This table holds calculated values, not measured ones: the volume per atom and formation energy of 15 crystals of four elements, obtained with LDA in SIESTA. The mean atomic mass is given by the formula and does not depend on the calculations.

```
crystal	structure	volume per atom (Å³)	mean atomic mass (u)	formation energy (eV/atom)
In4GeBi2Te	I-42m	34.225	135	-0.027
Al3Ga2InSb6	Pm	29.280	89	-0.134
Mg2SnPI3	P4/mmm	28.750	83	-0.802
CaZnGeSb2	P-6m2	27.425	84	-0.195
GaIn2As2P	P3m1	25.162	80	-0.245
ReWTe2S2	Pm	21.531	115	-0.453
Ti4Al2BiSb	Pmm2	17.464	72	-0.220
NbPtMo2S8	P-6m2	17.274	61	-0.984
VReMo2S8	Pmm2	16.197	57	-1.054
BaCdW2O8	I-4	13.769	62	-2.572
Al4NiRhMo2	R-3m	13.386	58	-0.303
HfCu2SnO4	Cm	12.969	61	-1.755
YSc2InN4	I-4m2	12.136	44	-1.860
Sc3AlB2N6	Cm	11.678	22	-1.596
BaHfAl2O6	P4/mmm	10.066	47	-3.417
```

Crystals with a larger volume per atom mostly have a higher mean atomic mass as well. The tendency does not hold for Mg2SnPI3 and ReWTe2S2. The volume per atom of Mg2SnPI3 is 28.750 Å³ and that of ReWTe2S2 is 21.531 Å³, but the mean atomic mass of Mg2SnPI3, 83 u, is lower than the 115 u of ReWTe2S2. A further exception is VReMo2S8. Its volume per atom is larger than that of HfCu2SnO4 (16.197 Å³ against 12.969 Å³), yet its mean atomic mass is lower (57 u against 61 u).